### Calculated Poisson's ratio, transverse speed of sound and formation energy of crystals that contain selenium

We calculated the Poisson's ratio, transverse speed of sound and formation energy of 6 crystals that contain selenium with LDA, using SIESTA. The values are collected below.

```json
[
  {"crystal": "ZnSe", "structure": "wurtzite", "Poisson's ratio": 0.36, "transverse speed of sound (km/s)": 2.126, "formation energy (eV/atom)": -0.5780},
  {"crystal": "MgZnSe2", "structure": "P-6m2", "Poisson's ratio": 0.36, "transverse speed of sound (km/s)": 2.037, "formation energy (eV/atom)": -0.8010},
  {"crystal": "Zn3Te2Se", "structure": "I-4m2", "Poisson's ratio": 0.32, "transverse speed of sound (km/s)": 2.041, "formation energy (eV/atom)": -0.3371},
  {"crystal": "Mg3Te2Se", "structure": "I-4m2", "Poisson's ratio": 0.36, "transverse speed of sound (km/s)": 1.897, "formation energy (eV/atom)": -0.9584},
  {"crystal": "GaCuSeS", "structure": "Cc", "Poisson's ratio": 0.33, "transverse speed of sound (km/s)": 2.527, "formation energy (eV/atom)": -0.5682},
  {"crystal": "LiInSe2", "structure": "P3m1", "Poisson's ratio": 0.34, "transverse speed of sound (km/s)": 1.663, "formation energy (eV/atom)": -0.8033}
]
```

The formation energy is highest for Zn3Te2Se and lowest for Mg3Te2Se, with values of −0.3371 eV/atom and −0.9584 eV/atom. The formation energy mostly follows the transverse speed of sound. A crystal whose transverse speed of sound is higher usually also has a higher formation energy.

ZnSe goes against this tendency. Its transverse speed of sound is higher than that of Zn3Te2Se (2.126 km/s against 2.041 km/s), yet its formation energy is lower (−0.5780 eV/atom against −0.3371 eV/atom). Among the 3 crystals that contain zinc, the formation energy averages −0.5720 eV/atom. The other crystals average −0.7766 eV/atom. MgZnSe2 and Zn3Te2Se are almost equal in transverse speed of sound, 2.037 km/s and 2.041 km/s, while the formation energy is −0.8010 eV/atom for MgZnSe2 and −0.3371 eV/atom for Zn3Te2Se.